Using PBEsol as implemented in VASP, we computed the formation energy and density of 9 crystals that contain silicon. The table below summarizes these values. Unlike the other columns, the mean atomic mass comes from the formula rather than from the calculations.

| crystal | structure | mean atomic mass (u) | formation energy (eV/atom) | density (g/cm³) |
|---|---|---|---|---|
| Si3GeSnPb3 | Cm | 112.15 | 0.33 | 6.395 |
| Li2Si | R-3m | 13.99 | -0.22 | 1.421 |
| LiNi2Si | P6_3/mmc | 38.10 | -0.35 | 5.326 |
| Ni4SiGe | Pmn2_1 | 55.91 | -0.49 | 8.401 |
| GaPt6SiGe | P-6 | 148.99 | -0.51 | 16.657 |
| PdRu3Si4 | Amm2 | 65.25 | -0.54 | 8.205 |
| Ni3RuSi4 | Pm | 48.69 | -0.62 | 6.616 |
| Hf2CoNi3Si4 | C222 | 70.43 | -0.83 | 8.885 |
| Hf3Si2GeSn2O16 | Pmm2 | 48.24 | -2.61 | 7.411 |

In general, the mean atomic mass is higher where the density is higher, although the trend is not strict. An exception is Ni4SiGe: its density is higher than that of Si3GeSnPb3 (8.401 g/cm³ against 6.395 g/cm³), yet its mean atomic mass is lower (55.91 u against 112.15 u). That Si3GeSnPb3 is less dense than Ni4SiGe despite its heavier atoms is explained by the room they occupy, 29.121 Å³ per atom against 11.052 Å³. The density ranges from 1.421 g/cm³ for Li2Si up to 16.657 g/cm³ for GaPt6SiGe.

It should be kept in mind that the calculations say nothing about whether each of these crystals can actually be made, and some are known only on paper.